Below, the band gap and lattice parameter a are listed for 8 crystals with the zinc-blende structure. These values were obtained from calculations with PBE+D3(BJ) in the unnamed code. The mean atomic mass in the table was not calculated but follows from the formula of each crystal.

| crystal | band gap (eV) | a (Å) | mean atomic mass (u) |
|---|---|---|---|
| CdTe | 0.7 | 6.517 | 120.00 |
| LiF | 7.9 | 4.302 | 12.97 |
| BeTe | 1.9 | 5.582 | 68.31 |
| CuI | 1.2 | 5.972 | 95.22 |
| CaO | 3.4 | 5.199 | 28.04 |
| HgSe | 0.0 | 6.173 | 139.78 |
| BP | 1.2 | 4.507 | 20.89 |
| NaCl | 5.0 | 6.143 | 29.22 |

The largest band gap in the table is found for LiF (7.9 eV), and the smallest for HgSe (0.0 eV). Where the mean atomic mass is higher, the band gap is mostly smaller. This does not hold for NaCl and BP. The mean atomic mass of NaCl is higher (29.22 u against 20.89 u), but its band gap is larger, at 5.0 eV against 1.2 eV.